For 6 phosphorus-doped crystals, the following table gives the maximum atomic spin moment and gap between filled and empty levels. All values were calculated with HSE06, using VASP. The geometries were not relaxed with the method used here but beforehand with r2SCAN+D3(BJ).

```
crystal,crystal structure,defect,max. spin moment of an atom (μB),gap between filled and empty levels (eV)
SnSeS,P2/m,"P-doped, cell of 24 atoms",0.296,0.7
Sn2Se3S,P2/m,"P-doped, cell of 24 atoms",0.302,0.4
Sn3Se4S2,P-3m1,"P-doped, cell of 36 atoms",0.288,0.3
GeSnSe3S,P3m1,"P-doped, cell of 24 atoms",0.295,0.2
Ga3InS4,P3m1,"P-doped, cell of 32 atoms",0.219,0.2
In2SeS,P6_3mc,"P-doped, cell of 32 atoms",0.226,0.0
```

The gap between filled and empty levels ranges from 0.0 eV for P-doped In2SeS to 0.7 eV for P-doped SnSeS. By and large, gap between filled and empty levels and maximum atomic spin moment rise together in this table, with a larger gap between filled and empty levels usually meaning a larger maximum atomic spin moment. Compare P-doped SnSeS with P-doped Sn2Se3S. The gap between filled and empty levels of P-doped SnSeS is 0.7 eV, that of P-doped Sn2Se3S 0.4 eV, and yet the maximum atomic spin moment of P-doped SnSeS (0.296 μB) is smaller than that of P-doped Sn2Se3S (0.302 μB).